## Volume per atom, formation energy and density for a set of crystals that contain vanadium

Collected here are the volume per atom, formation energy and density of 7 crystals that contain vanadium, as obtained from PBE calculations in CP2K. Derived from the formula alone, the mean atomic mass is not a calculated result.

```
crystal    structure  volume per atom (Å³)  mean atomic mass (u)  formation energy (eV/atom)  density (g/cm³)
Ta2Nb3VC6       C2/m                 10.96                    64                     -0.6099             9.64
VW3Si4Ge4       Imm2                 14.46                    84                     -0.0842             9.62
TiVP2           Imm2                 14.44                    40                     -0.9154             4.62
Ti2VCN2         C2/m                  9.51                    31                     -1.3130             5.44
VW2Si3Ge3         Cm                 14.41                    80                     -0.1018             9.23
NbVBC           P3m1                 10.61                    42                     -0.5221             6.52
Ta3V3GaGe         R3                 15.57                   105                     -0.1508            11.17
```

A tendency can be seen for the mean atomic mass to be higher in crystals whose volume per atom is larger. Compared with Ta2Nb3VC6, TiVP2 has the larger volume per atom (14.44 Å³ against 10.96 Å³). Even so, its mean atomic mass is lower: 40 u against 64 u.

Of all the entries, Ta3V3GaGe reaches the largest volume per atom and Ti2VCN2 the smallest volume per atom, at 15.57 Å³ and 9.51 Å³ respectively. Taken on their own, the 3 crystals that contain carbon give a mean volume per atom of 10.36 Å³, against 14.72 Å³ for the rest. Close in volume per atom (14.44 Å³ and 14.41 Å³), the crystals TiVP2 and VW2Si3Ge3 are far apart in mean atomic mass, at 40 u and 80 u. Calculations of this kind do not show whether all of these crystals can be made, and some of them exist only on paper.